Using VASP 6.6.1, the ionisation energy, minimum direct gap and electron affinity of 10 films that contain indium were calculated with revTPSS. The results are tabulated below. All structures had previously been relaxed using PBE.

| crystal | crystal structure | film | ionisation energy (eV) | minimum direct gap (eV) | electron affinity (eV) |
|---|---|---|---|---|---|
| LiInTe2(110) | I-42d | 13.8 Å | 5.69 | 1.80 | 3.9 |
| InN(110) | zinc blende | 7.1 Å | 5.25 | 0.65 | 4.6 |
| Ga3InAs4(010) | Cm | 4.1 Å | 5.50 | 1.87 | 3.6 |
| YScInN3(110) | I4mm | 9.5 Å | 3.68 | 0.78 | 2.9 |
| InAlSb2(11-20) | R3m | 9.1 Å | 4.80 | 1.06 | 3.9 |
| InP(110) | zinc blende | 10.5 Å | 5.18 | 1.18 | 4.1 |
| YSc2InN4(110) | – | 10 Å, In at the surface | 4.10 | 0.60 | 3.7 |
| In2CdSe4(101) | I-42m | 5.3 Å | 5.95 | 1.53 | 4.4 |
| AlInSbN3(100) | – | 10 Å, Sb at the surface | 5.07 | 1.87 | 3.2 |
| In2O3(0001) | – | 10 Å, In at the surface | 6.39 | 1.42 | 5.0 |

Of the listed crystals, In2O3(0001) has the highest ionisation energy, at 6.39 eV, and YScInN3(110) the lowest, at 3.68 eV. Crystals with a higher ionisation energy mostly have a larger electron affinity as well. Not all crystals follow this pattern. For Ga3InAs4(010), the ionisation energy is 5.50 eV and thus higher than the 4.80 eV of InAlSb2(11-20), while the electron affinity of Ga3InAs4(010) (3.6 eV) is smaller than that of InAlSb2(11-20) (3.9 eV).